## Maximum atomic spin moment and density of states near the Fermi level of crystals of space group P6_3/mmc

Using the unnamed code, the maximum atomic spin moment and density of states near the Fermi level were calculated at the LDA level for 10 crystals of space group P6_3/mmc, and the values are summarised in the following table.

| crystal | max. spin moment of an atom (μB) | DOS within 0.2 eV of the Fermi level (states/eV per atom) |
|---|---|---|
| MnRuGe | 2.45 | 0.567 |
| MnPtGe | 3.09 | 0.687 |
| Mn3Sn | 1.37 | 1.421 |
| MnNiSi | 1.81 | 0.818 |
| Mn3Si | 0.33 | 1.504 |
| Mn3Ge | 1.20 | 1.461 |
| MnMoN2 | 1.81 | 0.474 |
| MnNiGe | 2.31 | 0.647 |
| MnCoGe | 2.21 | 0.818 |
| BaVS3 | 0.41 | 0.735 |

Crystals with a larger maximum atomic spin moment generally have a lower density of states near the Fermi level. This tendency is not without exceptions. MnPtGe has a larger maximum atomic spin moment than MnMoN2 (3.09 μB against 1.81 μB), yet its density of states near the Fermi level is higher (0.687 states/eV per atom against 0.474 states/eV per atom).